For 10 films that contain aluminium we calculated the minimum direct gap and ionisation energy with PBE0@PBE in GPAW, and the results are gathered in the table below. The crystal structures used here had been relaxed beforehand with PBEsol.

```json
[
  {"crystal": "Al2O3(0001)", "crystal structure": "R-3c", "film": "8.7 Å", "minimum direct gap (eV)": 7.3, "ionisation energy (eV)": 8.4},
  {"crystal": "LiAlO2(001)", "crystal structure": "P4_12_12", "film": "7.8 Å", "minimum direct gap (eV)": 6.2, "ionisation energy (eV)": 8.0},
  {"crystal": "TaAlO4(010)", "crystal structure": "Pbcn", "film": "11.3 Å", "minimum direct gap (eV)": 6.1, "ionisation energy (eV)": 8.7},
  {"crystal": "AlGaO3(10-11)", "crystal structure": "R-3", "film": "8.1 Å", "minimum direct gap (eV)": 5.4, "ionisation energy (eV)": 9.0},
  {"crystal": "GaAl3N4(100)", "crystal structure": "Pmn2_1", "film": "7.8 Å", "minimum direct gap (eV)": 4.5, "ionisation energy (eV)": 7.0},
  {"crystal": "AlGaB2N4(11-20)", "crystal structure": "P3m1", "film": "5.7 Å", "minimum direct gap (eV)": 4.1, "ionisation energy (eV)": 6.3},
  {"crystal": "AlGa2N3(11-20)", "crystal structure": "P3m1", "film": "4.7 Å", "minimum direct gap (eV)": 3.4, "ionisation energy (eV)": 6.7},
  {"crystal": "AlInP2(11-20)", "crystal structure": "R3m", "film": "8.0 Å", "minimum direct gap (eV)": 3.1, "ionisation energy (eV)": 6.3},
  {"crystal": "AlIn2N3(110)", "crystal structure": "–", "film": "11 Å, Al at the surface", "minimum direct gap (eV)": 1.8, "ionisation energy (eV)": 6.5},
  {"crystal": "Al2In2As3P(010)", "crystal structure": "Cm", "film": "6.2 Å", "minimum direct gap (eV)": 1.8, "ionisation energy (eV)": 5.9}
]
```

There is a general tendency for the minimum direct gap to be larger in crystals whose ionisation energy is higher, with some exceptions. The tendency does not hold for AlGaO3(10-11) and Al2O3(0001). Although the ionisation energy of AlGaO3(10-11) is higher (9.0 eV against 8.4 eV), its minimum direct gap is smaller than that of Al2O3(0001) (5.4 eV against 7.3 eV). The ionisation energy ranges from 5.9 eV for Al2In2As3P(010) up to 9.0 eV for AlGaO3(10-11). Splitting the table helps here: the 4 crystals that contain oxygen reach a mean ionisation energy of 8.5 eV, and the remaining ones 6.5 eV.